We compute the net spin moment per atom and density of states near the Fermi level of 9 crystals that contain cobalt with PBEsol, using VASP, and collect the results in the table below.

```
crystal             net moment per atom (μB)  DOS within 0.2 eV of the Fermi level (states/eV per atom)
La2CoCuO6 (R-3)                        0.200                                                        0.6
Ba2CoHgO4 (P4/mmm)                     0.234                                                        0.4
Co3SnC (Pm-3m)                         0.280                                                        0.8
Co3Au3Sn2 (R-3m)                       0.433                                                        0.9
MnCo2Pd (P2_1/m)                       0.556                                                        1.4
CoNi2Rh (Heusler)                      0.917                                                        1.7
MnCo2Ni4Ru (P-4m2)                     0.999                                                        1.3
FeCo2Ni3 (P4mm)                        1.271                                                        1.1
Co3Pd (P4/mmm)                         1.340                                                        1.2
```

The net spin moment per atom ranges from 0.200 μB for La2CoCuO6 to 1.340 μB for Co3Pd. The net spin moment per atom and the density of states near the Fermi level follow a common trend: where the net spin moment per atom is larger, the density of states near the Fermi level is usually higher too.

The trend does not hold for FeCo2Ni3 and MnCo2Pd. Although the net spin moment per atom of FeCo2Ni3 is larger (1.271 μB against 0.556 μB), its density of states near the Fermi level is lower (1.1 states/eV per atom against 1.4 states/eV per atom). Averaged over the 3 crystals that contain nickel, the net spin moment per atom is 1.062 μB. The other crystals give a mean of 0.507 μB.